## Band gaps for a set of crystals that contain scandium

Listed are 18 crystals that contain scandium and their band gaps. The calculations used r2SCAN and were carried out in VASP. Before these calculations, the structures had been relaxed with LDA. The mean atomic mass is given for reference. It is derived from the formula, not computed.

```
crystal         structure  mean atomic mass (u)  band gap (eV)
ScAlN2             P4/mmm                  25.0            1.1
ScAl2InO6              R3                  31.0            4.3
Sc4GaCuO8           F-43m                  31.5            0.6
YSc5N6               C2/m                  33.1            0.3
YScAlN3              P3m1                  33.8            0.7
YScAlN3              Imm2                  33.8            0.9
Sc2Al6Ga3InP12         P1                  39.5            1.9
Sc2Cd3SiO8             Cm                  41.7            1.6
ScAl6Ga3In2P12         P1                  42.4            1.9
Sc2AlIn3N6           P31m                  45.4            2.0
ScInN2               R-3m                  46.9            2.3
Sc2CdS4              Ama2                  47.2            2.1
ScTaO4              I-4m2                  48.3            3.2
La2ScGaO6          P4/mmm                  48.8            3.4
LaScAlBiO6             R3                  51.6            3.4
ScMn2            P6_3/mmc                  51.6            0.0
Ba2ScTaO6          P4/mmm                  59.7            1.4
Sc2Ni2Sn           P4/mbm                  65.2            0.0
```

The 7 crystals that contain oxygen have a mean band gap of 2.6 eV. For the others, the mean is 1.2 eV. Between the band gap and the mean atomic mass, this table shows no clear connection.